# Survey of formation energy and mean nearest-neighbour distance in crystals that contain lead

This table brings together the formation energy and mean nearest-neighbour distance of 12 crystals that contain lead. The numbers come from calculations with PBE in GPAW 26.7.0. The column with the mean atomic mass needs no calculation, since it follows from the chemical formula.

\begin{tabular}{lrrrr}
\hline
crystal & structure & formation energy (eV/atom) & mean nearest-neighbour distance (Å) & mean atomic mass (u) \\
\hline
Si2PbC3 & Imm2 & 0.377 & 1.9502 & 50 \\
PbTiO3 & P4mm & -2.298 & 1.9915 & 61 \\
HfTiPb2O6 & Amm2 & -2.388 & 2.0303 & 74 \\
Ca2SnPbO6 & Pmm2 & -1.847 & 2.1059 & 50 \\
ScPb2BiO6 & Amm2 & -1.565 & 2.1426 & 76 \\
BaNbCrPbO6 & F-43m & -2.287 & 2.1747 & 59 \\
Cr6GaPb & Pm-3 & 0.305 & 2.2390 & 74 \\
Si3Ge8Sn2Pb & Cm & 0.105 & 2.5036 & 79 \\
SiGe6Pb & Amm2 & 0.132 & 2.5247 & 84 \\
MgPb2Te2Se & I4mm & -0.568 & 2.9646 & 129 \\
ZrPb3 & I4/mmm & 0.054 & 3.1984 & 178 \\
SrPb3 & Cu3Au type & -0.359 & 3.5670 & 177 \\
\hline
\end{tabular}

- The mean nearest-neighbour distance spans from 1.9502 Å for Si2PbC3 up to 3.5670 Å for SrPb3.
- There is a general tendency for a larger mean nearest-neighbour distance to come with a higher mean atomic mass, with some exceptions.
- Compare HfTiPb2O6 with BaNbCrPbO6: the mean atomic mass is higher for HfTiPb2O6 (74 u against 59 u), while the mean nearest-neighbour distance is smaller (2.0303 Å against 2.1747 Å).